Each row of the table is one of 8 point defects in crystals that contain tungsten, and the columns give its defect formation energy and maximum gap near the Fermi level. The numbers were calculated in the unnamed plane-wave code with PBE+D3(BJ).

| crystal | crystal structure | defect | defect formation energy (eV) | max. gap near the Fermi level (eV) |
|---|---|---|---|---|
| WMo3S8 | Pmm2 | S vacancy (site 4 of 4), cell of 23 atoms | 3.34 | 0.2 |
| WMoSe2S2 | P-6m2 | Se-on-S antisite, cell of 24 atoms | 0.56 | 0.8 |
| WMo3Se6S2 | P3m1 | Se vacancy (site 4 of 6), cell of 35 atoms | 2.95 | 0.4 |
| WMo3Se4S4 | Cm | Se vacancy (site 2 of 4), cell of 23 atoms | 3.12 | 0.4 |
| WMo3SeS7 | P3m1 | S vacancy (site 2 of 7), cell of 47 atoms | 3.53 | 0.5 |
| W2Mo2Se7S | Cm | S-on-Se antisite (site 5 of 7), cell of 24 atoms | −0.51 | 0.8 |
| WMo3Se3S5 | Cm | Se-on-S antisite (site 4 of 5), cell of 24 atoms | 0.57 | 0.7 |
| WSe2 | P6_3/mmc | Cu interstitial, cell of 25 atoms | 2.07 | 0.5 |

As a rule, the maximum gap near the Fermi level is smaller where the defect formation energy is higher. This is a tendency, not a strict law. The S vacancy in WMo3SeS7 and the Se vacancy in WMo3Se6S2 go against this tendency. The S vacancy in WMo3SeS7 has the higher defect formation energy of the two (3.53 eV against 2.95 eV), yet its maximum gap near the Fermi level (0.5 eV) is larger than that of the Se vacancy in WMo3Se6S2 (0.4 eV).